### Crystals that contain titanium: effective hole mass, minimum direct gap and effective electron mass

Here is what I got for 6 crystals that contain titanium. The table lists their effective hole mass, minimum direct gap and effective electron mass, all calculated with PBEsol in GPAW. For the structures I used PBE relaxations done in advance, with a different method from the one used here.

```
crystal,structure,hole mass (mₑ),minimum direct gap (eV),electron mass (mₑ)
Mg2TiSnO6,P4mm,4.16,2.6,0.575
TiCO4,I4_1/amd,1.95,2.1,5.135
TiSiO4,P-42_1m,1.91,1.6,2.077
TiSiO4,Cmmm,1.85,0.9,0.779
TiSiC2,P-4m2,1.22,0.4,0.516
NaLi2TiCuSe4,P-42m,1.06,1.8,1.115
```

As a rough trend, the entries with a larger effective hole mass also have a larger minimum direct gap. One case that doesn't fit is TiSiO4 (Cmmm) compared with NaLi2TiCuSe4. The effective hole mass of TiSiO4 (Cmmm) is 1.85 mₑ and that of NaLi2TiCuSe4 is 1.06 mₑ, but the minimum direct gap of TiSiO4 (Cmmm) (0.9 eV) is smaller than the 1.8 eV of NaLi2TiCuSe4. Taking only the 3 crystals that contain silicon, the average minimum direct gap is 1.0 eV. The remaining crystals average 2.2 eV. I get the largest minimum direct gap for Mg2TiSnO6, 2.6 eV, and the smallest minimum direct gap for TiSiC2, 0.4 eV.